Below are 21 crystals that contain aluminium with their densities of states near the Fermi level. The values were calculated with WC, using Quantum ESPRESSO. The geometries come from a prior relaxation with PBEsol. The mean atomic mass column comes from the formula, not from the calculations.

```json
[
  {"crystal": "CaAl2Ge2 (P-3m1)", "mean atomic mass (u)": 48, "DOS within 0.2 eV of the Fermi level (states/eV per atom)": 0.119},
  {"crystal": "AlCu (Pmmn)", "mean atomic mass (u)": 45, "DOS within 0.2 eV of the Fermi level (states/eV per atom)": 0.246},
  {"crystal": "Al2Ni (I4/mmm)", "mean atomic mass (u)": 38, "DOS within 0.2 eV of the Fermi level (states/eV per atom)": 0.266},
  {"crystal": "MnAlBi2O6 (R3)", "mean atomic mass (u)": 60, "DOS within 0.2 eV of the Fermi level (states/eV per atom)": 0.296},
  {"crystal": "Al3NiCuPt (P4mm)", "mean atomic mass (u)": 66, "DOS within 0.2 eV of the Fermi level (states/eV per atom)": 0.297},
  {"crystal": "Al3NiCuRh (P4mm)", "mean atomic mass (u)": 51, "DOS within 0.2 eV of the Fermi level (states/eV per atom)": 0.309},
  {"crystal": "Al2CoIr (P4/mmm)", "mean atomic mass (u)": 76, "DOS within 0.2 eV of the Fermi level (states/eV per atom)": 0.320},
  {"crystal": "AlRuBi2O6 (C2/m)", "mean atomic mass (u)": 64, "DOS within 0.2 eV of the Fermi level (states/eV per atom)": 0.322},
  {"crystal": "Al4Cu (Ccce)", "mean atomic mass (u)": 34, "DOS within 0.2 eV of the Fermi level (states/eV per atom)": 0.333},
  {"crystal": "Hf3Al2MoN2 (P3m1)", "mean atomic mass (u)": 89, "DOS within 0.2 eV of the Fermi level (states/eV per atom)": 0.334},
  {"crystal": "Al3Co (P4/mmm)", "mean atomic mass (u)": 35, "DOS within 0.2 eV of the Fermi level (states/eV per atom)": 0.379},
  {"crystal": "Al3Ni (P2_1/m)", "mean atomic mass (u)": 35, "DOS within 0.2 eV of the Fermi level (states/eV per atom)": 0.392},
  {"crystal": "Al2NiRh (P4/mmm)", "mean atomic mass (u)": 54, "DOS within 0.2 eV of the Fermi level (states/eV per atom)": 0.415},
  {"crystal": "Al4Ni4CuIr (Cm)", "mean atomic mass (u)": 60, "DOS within 0.2 eV of the Fermi level (states/eV per atom)": 0.425},
  {"crystal": "Ti3Al2MoN2 (P3m1)", "mean atomic mass (u)": 40, "DOS within 0.2 eV of the Fermi level (states/eV per atom)": 0.430},
  {"crystal": "Sr2AlCdHg4 (R-3m)", "mean atomic mass (u)": 140, "DOS within 0.2 eV of the Fermi level (states/eV per atom)": 0.440},
  {"crystal": "Cr2AlB2 (Cmmm)", "mean atomic mass (u)": 31, "DOS within 0.2 eV of the Fermi level (states/eV per atom)": 0.451},
  {"crystal": "Al4NiRu (I4/mmm)", "mean atomic mass (u)": 45, "DOS within 0.2 eV of the Fermi level (states/eV per atom)": 0.466},
  {"crystal": "YAlPd (P-62m)", "mean atomic mass (u)": 74, "DOS within 0.2 eV of the Fermi level (states/eV per atom)": 0.684},
  {"crystal": "V3Al2MoN2 (P3m1)", "mean atomic mass (u)": 41, "DOS within 0.2 eV of the Fermi level (states/eV per atom)": 0.702},
  {"crystal": "Y2AlNi2 (Immm)", "mean atomic mass (u)": 64, "DOS within 0.2 eV of the Fermi level (states/eV per atom)": 0.737}
]
```

The mean atomic mass does not follow the density of states near the Fermi level in any clear way in this set. The density of states near the Fermi level ranges from 0.119 states/eV per atom for CaAl2Ge2 to 0.737 states/eV per atom for Y2AlNi2.